# Crystals of space group I4/mmm that contain oxygen, calculated bulk modulus and elastic constant C44

For 13 crystals of space group I4/mmm that contain oxygen, the bulk modulus and elastic constant C44 given below were calculated with MACE-MPA-0, using MACE.

| crystal | bulk modulus (GPa) | C44 (GPa) |
|---|---|---|
| TaNbAl2Pb4O12 | 167.74 | 101.66 |
| SrO2 | 82.82 | 33.18 |
| Sr2Mg3As2O2 | 67.64 | 43.63 |
| Sr4TaNbAl2O12 | 159.56 | 99.20 |
| Ba2PdPbO4 | 76.48 | 21.34 |
| Sr4Bi2O | 40.16 | 20.77 |
| YAgPt2O4 | 170.81 | 19.16 |
| La2YO2 | 33.02 | 8.82 |
| Sr8Sb4H2O | 37.97 | 21.63 |
| Lu2CuO4 | 160.06 | 16.82 |
| Sr4As2O | 48.25 | 22.93 |
| Sc2SeO2 | 85.12 | 4.16 |
| Sr4Sb2O | 41.16 | 22.06 |

The elastic constant C44 is highest for TaNbAl2Pb4O12, at 101.66 GPa, and lowest for Sc2SeO2, at 4.16 GPa. In this table the bulk modulus and the elastic constant C44 show no clear relation.

Although their bulk modulus is almost equal, 159.56 GPa for Sr4TaNbAl2O12 and 160.06 GPa for Lu2CuO4, the two differ clearly in elastic constant C44: 99.20 GPa against 16.82 GPa. The elastic constant C44 decreases at every step of the series Sr4As2O 22.93 GPa, Sr4Sb2O 22.06 GPa, Sr4Bi2O 20.77 GPa, where a single element moves down its group.